This entry collects the band gaps of 6 crystals that contain chlorine. The values are results of RPBE calculations performed with ABINIT 10.8.3. The crystal structures had previously been relaxed with PBE, and these calculations were made on the relaxed structures. Unlike the other columns, the mean atomic mass requires no calculation, being fixed by the formula.

| crystal | band gap (eV) | mean atomic mass (u) |
|---|---|---|
| Ag5PS4Cl2 (Amm2) | 1.43 | 64 |
| Ag5PS4ICl (Pm) | 1.31 | 72 |
| YBe2N2Cl (P-6m2) | 1.18 | 28 |
| LuBe2N2Cl (P-6m2) | 1.04 | 43 |
| Be2GaN2Cl (P-6m2) | 0.95 | 25 |
| Be2InN2Cl (P-6m2) | 0.90 | 33 |

At the upper end of the range in band gap stands Ag5PS4Cl2, with 1.43 eV. At the lower end stands Be2InN2Cl, with 0.90 eV. As a rule, the band gap and the mean atomic mass rise together in this table, although individual crystals may depart from this. Compare Ag5PS4Cl2 and Ag5PS4ICl: the band gap is larger for Ag5PS4Cl2 (1.43 eV against 1.31 eV), whereas the mean atomic mass of Ag5PS4Cl2 is lower (64 u against 72 u). This does not follow the tendency.

Measured band gaps are usually larger than those obtained with RPBE.